# Table of lattice parameter c and Debye temperature for crystals of space group I4_1md that contain oxygen

This table gives lattice parameter c and Debye temperature for 10 crystals of space group I4_1md that contain oxygen, all values calculated with PBEsol in the unnamed code.

<table>
<tr><th>crystal</th><th>c (Å)</th><th>elastic Debye temperature (K)</th></tr>
<tr><td>HfTiO4</td><td>6.1518</td><td>564.04</td></tr>
<tr><td>GaIrO4</td><td>6.1533</td><td>515.41</td></tr>
<tr><td>SnSiO4</td><td>5.9055</td><td>598.88</td></tr>
<tr><td>MoSnO4</td><td>6.4200</td><td>543.75</td></tr>
<tr><td>IrRuO4</td><td>6.2537</td><td>505.49</td></tr>
<tr><td>AlIrO4</td><td>5.9687</td><td>604.24</td></tr>
<tr><td>VSiO4</td><td>5.7306</td><td>918.12</td></tr>
<tr><td>IrWO4</td><td>6.2543</td><td>406.61</td></tr>
<tr><td>InIrO4</td><td>6.5248</td><td>381.28</td></tr>
<tr><td>NbVO4</td><td>5.8874</td><td>665.17</td></tr>
</table>

Crystals with a larger lattice parameter c generally have a lower Debye temperature. Although the lattice parameter c of MoSnO4 is larger than that of IrRuO4 (6.4200 Å against 6.2537 Å), its Debye temperature is higher (543.75 K against 505.49 K). The 5 crystals that contain iridium have a mean Debye temperature of 482.61 K, the others one of 657.99 K.